This table covers 8 films that contain phosphorus. Listed are mean nearest-neighbour distance and surface energy, calculated at the PET-OMat-S level with UPET.

| crystal | crystal structure | film | mean nearest-neighbour distance (Å) | surface energy (J/m²) |
|---|---|---|---|---|
| GaIn2P3(010) | Imm2 | 12.1 Å | 2.46 | 0.6 |
| B6P(0001) | R-3m | 7.9 Å | 1.73 | 3.1 |
| GaInP2(11-20) | P3m1 | 8.1 Å | 2.41 | 0.5 |
| Nb2AsP(010) | Imm2 | 6.8 Å | 2.52 | 2.3 |
| Al5As4P(11-20) | R3m | 8.0 Å | 2.42 | 0.7 |
| Al6SbAsP4(010) | Cm | 17.9 Å | 2.40 | 0.9 |
| NbP(100) | I4_1md | 10.0 Å | 2.49 | 2.6 |
| Ga2InAsP2(100) | Imm2 | 6.1 Å | 2.42 | 0.6 |

Of all entries, Nb2AsP(010) shows the largest mean nearest-neighbour distance and B6P(0001) the smallest: 2.52 Å against 1.73 Å. Knowing surface energy gives no clear indication of mean nearest-neighbour distance for these crystals.